Crystals of space group P3m1 that contain carbon: band gap, effective hole mass and effective electron mass

Below are 7 crystals of space group P3m1 that contain carbon. For each one the table gives the band gap, effective hole mass and effective electron mass, as calculated with PBEsol in CP2K.

| crystal | band gap (eV) | hole mass (mₑ) | electron mass (mₑ) |
|---|---|---|---|
| HfSi7C8 | 0.917 | 0.842 | 1.20 |
| ZrSi5C6 | 0.868 | 0.520 | 0.71 |
| SrHfCO | 1.356 | 1.356 | 0.43 |
| Si5SnC6 | 0.794 | 0.604 | 0.41 |
| Si3GeC4 | 1.914 | 0.609 | 0.34 |
| Si3PbC4 | 0.463 | 0.593 | 0.33 |
| HfSiC2 | 1.261 | 1.052 | 0.31 |

For band gap, the extremes are Si3GeC4 (1.914 eV), with the largest value, and Si3PbC4 (0.463 eV), with the smallest value. On the whole, effective hole mass and band gap go together here: where the effective hole mass is larger, the band gap is usually larger too. Exceptions exist. Take HfSiC2: its effective hole mass, 1.052 mₑ, is larger than that of Si3GeC4, 0.609 mₑ. Yet its band gap, 1.261 eV, is smaller than that of Si3GeC4, 1.914 eV. A similar effective hole mass does not guarantee a similar band gap. For Si5SnC6 the values are 0.604 mₑ and 0.794 eV, for Si3GeC4 they are 0.609 mₑ and 1.914 eV.